Density of states near the Fermi level, distance to the site's neighbours and change in volume per atom, calculated with PBE in GPAW, for 12 point defects in crystals that contain lead. Values are below.

```
crystal,crystal structure,defect,DOS within 0.4 eV of the Fermi level (states/eV per atom),mean distance to neighbours (Å),change in volume (%)
PdPb2,I4/mcm,"Sn-doped, cell of 24 atoms",0.487,3.430,-0.6
TaPbSe2,P-6m2,25% As,0.335,3.357,-1.3
InPbTe2,R-3m,12.5% Cl,0.429,3.236,0.8
GePb,zinc blende,"Sb-doped, cell of 32 atoms",0.179,2.978,1.8
SiGe2Pb,Pmn2_1,25% Bi,0.219,2.813,1.1
Ge2SnPb,P-4m2,25% P,0.293,2.701,0.3
Si3Pb,R3m,8.33% As,0.233,2.654,1.3
Si2Ge3Pb,P3m1,"P-doped, +0.75% biaxial strain in the (0001) plane, cell of 24 atoms",0.239,2.537,-0.5
Si5Ge6Pb,P3m1,20% Ga,0.163,2.506,1.3
GePb3C2,P3m1,12.5% B,0.222,2.371,-0.4
SiGePbC,R3m,25% P,0.187,2.237,7.5
TaPbS2,P6_3/mmc,25% O,0.326,2.219,-8.4
```

Where the change in volume per atom is larger, the density of states near the Fermi level is mostly lower. One case that does not fit: InPbTe2 with 12.5% Cl against P-doped Si2Ge3Pb. The change in volume per atom of InPbTe2 with 12.5% Cl is larger (0.8 % against −0.5 %). Its density of states near the Fermi level is higher (0.429 states/eV per atom against 0.239 states/eV per atom). Average change in volume per atom: 2.1 % over the 5 crystals that contain silicon, −1.1 % over all others. For change in volume per atom, SiGePbC with 25% P is at the top with 7.5 % and TaPbS2 with 25% O at the bottom with −8.4 %.